We calculated the minimum direct gaps of 9 crystals of space group P-6m2 with r2SCAN, using VASP 6.6.1, and the results are collected in the following table. These calculations were performed on structures relaxed earlier with rev-vdW-DF2. Only the mean atomic mass is taken directly from the formula rather than from the calculations.

```
crystal  mean atomic mass (u)  minimum direct gap (eV)
BN                         12                     5.10
SiC                        20                     2.13
BP                         21                     0.98
BAs                        43                     0.89
MgSnS2                     52                     0.77
MgSnSeS                    64                     0.81
BSb                        66                     0.32
WMo3Se8                    92                     1.41
In2SbCl                    97                     0.53
```

The minimum direct gap ranges from 0.32 eV for BSb to 5.10 eV for BN. For most of the crystals, a larger minimum direct gap goes together with a lower mean atomic mass. One departure from the trend involves WMo3Se8 and MgSnS2: WMo3Se8 has the larger minimum direct gap of the two (1.41 eV versus 0.77 eV) but the higher mean atomic mass (92 u versus 52 u). The minimum direct gap decreases with each step down the group, as seen in the series BN 5.10 eV, BP 0.98 eV, BAs 0.89 eV, BSb 0.32 eV.